### Calculated values of mean nearest-neighbour distance, band gap, density of states near the Fermi level and density for crystals that contain oxygen

The table below lists 9 crystals that contain oxygen together with their mean nearest-neighbour distance, band gap, density of states near the Fermi level and density, all of which were calculated with revTPSS in VASP 6.6.1.

```
crystal,mean nearest-neighbour distance (Å),band gap (eV),DOS within 0.2 eV of the Fermi level (states/eV per atom),density (g/cm³)
BaTaO3 (cubic perovskite),2.219,0.00,0.2,8.84
Ba2TiTaO6 (Fm-3m),2.194,0.00,0.2,7.45
SrNbO3 (cubic perovskite),2.192,0.00,0.2,5.72
In2O (Pn-3m),2.184,0.00,0.5,6.36
BaCaRu2O6 (Amm2),2.109,0.00,0.3,6.33
NiO (rock salt),2.097,0.00,0.2,6.73
BaAl2SnO6 (P4/mmm),2.013,0.00,0.2,6.28
IrO2 (rutile),1.972,0.00,0.5,11.47
CdCu3O4 (Pm),1.961,0.00,0.7,6.31
```

Comparing the mean nearest-neighbour distance with the density across the table, we find no consistent pattern connecting them. Of all the crystals in the table, IrO2 has the highest density, at 11.47 g/cm³, whereas SrNbO3 has the lowest density, at 5.72 g/cm³.